Computed density and mean nearest-neighbour distance of selected crystals that contain platinum

The following table gives calculated density and mean nearest-neighbour distance for 11 crystals that contain platinum. The calculations used PET-OMAD-S and were carried out with UPET. Unlike the other columns, the mean atomic mass is obtained from the formula alone.

| crystal | structure | density (g/cm³) | mean nearest-neighbour distance (Å) | mean atomic mass (u) |
|---|---|---|---|---|
| LiMgPt6 | P4/mmm | 17.2 | 2.7121 | 150.2 |
| Al10Co3PtRh | Pm | 5.3 | 2.4337 | 49.6 |
| Al3Pt5 | Cmmm | 15.3 | 2.6008 | 132.0 |
| Ni6Pt2Si7Ge | Pm | 8.2 | 2.3067 | 63.2 |
| PtMo | P4/mmm | 16.3 | 2.6943 | 145.5 |
| Pd3Pt5Si8 | Pm | 10.7 | 2.4221 | 95.0 |
| PtRu | CsCl type | 16.9 | 2.6625 | 148.1 |
| PtGe2 | Pnnm | 10.8 | 2.4975 | 113.4 |
| Pt2RhTe6 | C2/m | 9.6 | 2.6646 | 139.9 |
| Sc2V2CuPt | P4/mmm | 7.8 | 2.7102 | 75.1 |
| LuPtSn | P-62m | 13.3 | 2.8211 | 162.9 |

- Of the crystals listed, LuPtSn has the largest mean nearest-neighbour distance (2.8211 Å) and Ni6Pt2Si7Ge the smallest (2.3067 Å).
- A higher mean atomic mass goes, for most of the crystals, with a larger mean nearest-neighbour distance.
- The tendency does not hold for Al3Pt5 and Sc2V2CuPt. Although the mean atomic mass of Al3Pt5 is higher (132.0 u compared with 75.1 u), its mean nearest-neighbour distance, 2.6008 Å, is smaller than that of Sc2V2CuPt, 2.7102 Å.